# Longitudinal speeds of sound of crystals that contain lutetium, calculated values

I computed the longitudinal speeds of sound for 9 crystals that contain lutetium with PBEsol, using the unnamed plane-wave code, and collect the results in the following table. I did not calculate the mean atomic mass. It is fixed by the chemical formula alone.

| crystal | mean atomic mass (u) | longitudinal speed of sound (km/s) |
|---|---|---|
| Cs3La2LuS6 (C2/m) | 87 | 3.9 |
| LuAl2GaO6 (R3) | 39 | 7.0 |
| NaLuRhSb (F-43m) | 106 | 4.1 |
| CsLuS2 (R-3m) | 93 | 3.9 |
| Lu6AlGaO12 (R-3) | 67 | 5.5 |
| Lu2AlGaB8 (Amm2) | 44 | 6.8 |
| LuYTa2O8 (C2) | 63 | 5.6 |
| LuHO2 (Pa-3) | 52 | 5.6 |
| LuRu3Si2 (P6/mmm) | 89 | 5.8 |

I average the longitudinal speed of sound separately: 6.4 km/s for the 3 crystals that contain gallium, and 4.8 km/s for the rest. Crystals with a higher longitudinal speed of sound mostly have a lower mean atomic mass. I note an exception in LuRu3Si2 and Lu6AlGaO12: LuRu3Si2 has the higher longitudinal speed of sound (5.8 km/s, against 5.5 km/s for Lu6AlGaO12), while its mean atomic mass of 89 u is higher than the 67 u of Lu6AlGaO12.